The data set covers 9 crystals of space group P4/mmm that contain carbon. For each crystal it gives Young's modulus and basal-plane Drude plasma energy, calculated with PBEsol using GPAW 26.7.0.

```
crystal  Young's modulus (GPa)  basal-plane Drude plasma energy (eV)
HfTaC2                     536                                 6.409
ZrHfSiC                    239                                 3.061
HfTiC2                     449                                 3.486
ZrHfCN                     471                                 6.113
TiTaC2                     551                                 6.313
ZrVC2                      443                                 4.135
TiVC2                      518                                 4.731
HfTiCN                     486                                 5.861
ZrTaC2                     507                                 6.229
```

The Young's modulus ranges from 239 GPa for ZrHfSiC to 551 GPa for TiTaC2. A higher Young's modulus tends to go with a higher basal-plane Drude plasma energy. TiVC2 and ZrHfCN run against this tendency. The Young's modulus of TiVC2 is higher, at 518 GPa against 471 GPa. Yet its basal-plane Drude plasma energy is lower, at 4.731 eV against 6.113 eV. In TiTaC2 551 GPa, ZrTaC2 507 GPa, HfTaC2 536 GPa, one element goes down its group of the periodic table. The Young's modulus rises and falls along the series.